A table of transverse speed of sound and Poisson's ratio for crystals of space group Cmmm that contain oxygen

The table below lists the transverse speed of sound and Poisson's ratio of 17 crystals of space group Cmmm that contain oxygen, all calculated with PET-OMAD-S in UPET 0.3.1.

```
crystal    transverse speed of sound (km/s)  Poisson's ratio
TiSi3O8                                 6.4           0.2336
Si3SnO8                                 5.6           0.2420
V4C3O                                   5.1           0.2524
ZrSiO4                                  5.0           0.2809
Mg3ZnO4                                 4.9           0.2410
CrW2O9                                  4.5           0.2414
HfSi2SnO8                               4.4           0.2718
W2MoO9                                  4.4           0.2415
ZrGeO4                                  4.3           0.2930
ReW2O9                                  4.2           0.2435
ReWO6                                   4.1           0.2447
W2MoS3O6                                3.9           0.2539
W2MoS6O3                                3.8           0.2427
NbWO4                                   3.7           0.3098
ScWO4                                   3.7           0.3024
TaWO4                                   3.4           0.3093
SnSeO4                                  2.9           0.3646
```

On the whole, transverse speed of sound and Poisson's ratio pull in opposite directions here: where the transverse speed of sound is higher, the Poisson's ratio is usually lower. Exceptions exist. For ZrSiO4, the transverse speed of sound is 5.0 km/s and the Poisson's ratio 0.2809, for W2MoS6O3 they are 3.8 km/s and 0.2427, so the transverse speed of sound of ZrSiO4 is higher while its Poisson's ratio is higher.